## Gallium-doped crystals that contain sulfur: calculated maximum gap near the Fermi level and distance to the site's neighbours

The table lists maximum gap near the Fermi level and distance to the site's neighbours for 7 gallium-doped crystals that contain sulfur. All values were calculated with PBEsol in VASP 6.6.1.

\begin{tabular}{lrrrr}
\hline
crystal & crystal structure & defect & max. gap near the Fermi level (eV) & mean distance to neighbours (Å) \\
\hline
Cu2HgSiS4 & Pmn2\_1 & Ga-doped, cell of 32 atoms & 0.4 & 2.446 \\
Cd2SeS & P3m1 & Ga-doped, cell of 36 atoms & 0.6 & 2.433 \\
Bi4Se5S & – & Ga-doped, sheet, cell of 20 atoms & 1.0 & 2.991 \\
Zn2Cd2SeS3 & Cm & Ga-doped, cell of 32 atoms & 1.0 & 2.422 \\
CdS & wurtzite & Ga-doped, cell of 36 atoms & 1.0 & 2.353 \\
Zn3CdSeS3 & R3m & Ga-doped, cell of 32 atoms & 1.3 & 2.393 \\
CaLi2GeSO3 & Cm & Ga-doped, cell of 32 atoms & 3.5 & 1.850 \\
\hline
\end{tabular}

As a tendency, a larger maximum gap near the Fermi level goes with a smaller distance to the site's neighbours. Ga-doped Bi4Se5S and Ga-doped Cd2SeS go against the tendency. The maximum gap near the Fermi level is larger for Ga-doped Bi4Se5S, at 1.0 eV against 0.6 eV. Its distance to the site's neighbours is still larger, at 2.991 Å against 2.433 Å. The largest maximum gap near the Fermi level belongs to Ga-doped CaLi2GeSO3. The smallest belongs to Ga-doped Cu2HgSiS4.